# Table of lattice parameter c and net spin moment per atom for crystals of space group P4mm that contain carbon

For 6 crystals of space group P4mm that contain carbon, the table gives the lattice parameter c and net spin moment per atom as calculated with PBEsol in the unnamed code.

| crystal | c (Å) | net moment per atom (μB) |
|---|---|---|
| Mn3In2Re3C2 | 7.994 | 0.65 |
| ScMnBC | 7.651 | 0.31 |
| LuFeBC | 7.624 | 0.36 |
| ScFeBC | 7.531 | 0.37 |
| ZrFeBC | 7.460 | 0.23 |
| YFeBC | 7.684 | 0.37 |

At 0.65 μB, the net spin moment per atom of Mn3In2Re3C2 is the largest in the table. At 0.23 μB, that of ZrFeBC is the smallest. Where the lattice parameter c is larger, the net spin moment per atom is usually larger too. Compare ScMnBC and ScFeBC: the lattice parameter c of ScMnBC is larger (7.651 Å against 7.531 Å), but its net spin moment per atom is smaller (0.31 μB against 0.37 μB).

Some of these crystals exist only on paper, and calculations like these cannot tell whether all of them can be made.